### The lattice parameter c and density of states near the Fermi level of crystals of space group R-3m that contain carbon

Below are 14 crystals of space group R-3m that contain carbon. For each, the lattice parameter c and density of states near the Fermi level were calculated. The calculations used PBE in GPAW.

```
crystal	c (Å)	DOS within 0.2 eV of the Fermi level (states/eV per atom)
TiWC2	15.13	0.318
Ti2C	14.46	0.641
Sc2SeC	18.45	0.084
HfNbC2	15.84	0.326
HfAlC2	15.07	0.535
SnC	18.44	0.140
ZrMoC2	15.67	0.330
Hf2CN	15.97	0.229
NbCrC2	14.46	0.525
TiMoC2	15.14	0.340
ZrHfC2	16.21	0.148
NbAlC2	14.96	0.184
TaWC2	15.30	0.388
HfMoC2	15.63	0.325
```

For Ti2C, the density of states near the Fermi level is 0.641 states/eV per atom. No other crystal here reaches that. At the other end stands Sc2SeC, with 0.084 states/eV per atom. In most pairs of crystals, the one with the larger lattice parameter c has the lower density of states near the Fermi level. ZrMoC2 and NbAlC2 break the tendency. With 15.67 Å, the lattice parameter c of ZrMoC2 is larger than the 14.96 Å of NbAlC2. Its density of states near the Fermi level, 0.330 states/eV per atom, is higher than the 0.184 states/eV per atom of NbAlC2.